# The calculated band gap and ionisation energy of a set of films that contain calcium

For each of 9 films that contain calcium, the table gives the band gap and ionisation energy, computed with r2SCAN+rVV10 using the unnamed code.

| crystal | crystal structure | film | band gap (eV) | ionisation energy (eV) |
|---|---|---|---|---|
| CaF2(110) | fluorite | 20.7 Å | 6.486 | 7.073 |
| CaClF(11-20) | P6_3/mmc | 9.8 Å | 5.675 | 6.764 |
| CaSnO3(11-20) | R-3 | 11.0 Å | 2.894 | 6.573 |
| Ca2SnO4(100) | Pbam | 11.5 Å | 2.122 | 5.823 |
| Ca2PbO4(010) | Pbam | 19.8 Å | 1.988 | 5.184 |
| Ca4As2O(100) | I4/mmm | 4.5 Å | 1.226 | 3.305 |
| SrCaCu2P2(11-20) | P-3m1 | 6.0 Å | 0.675 | 3.973 |
| Ca2PtO4(100) | Pbam | 14.3 Å | 0.631 | 4.415 |
| BaSrCa2Sb2O(100) | I4mm | 9.6 Å | 0.414 | 2.619 |

On the whole, crystals with a larger band gap also have a higher ionisation energy, though the rule is not strict. The comparison of Ca4As2O(100) with Ca2PtO4(100) goes against the trend. With 1.226 eV to 0.631 eV, Ca4As2O(100) has the larger band gap, but with 3.305 eV to 4.415 eV, its ionisation energy is the lower of the two.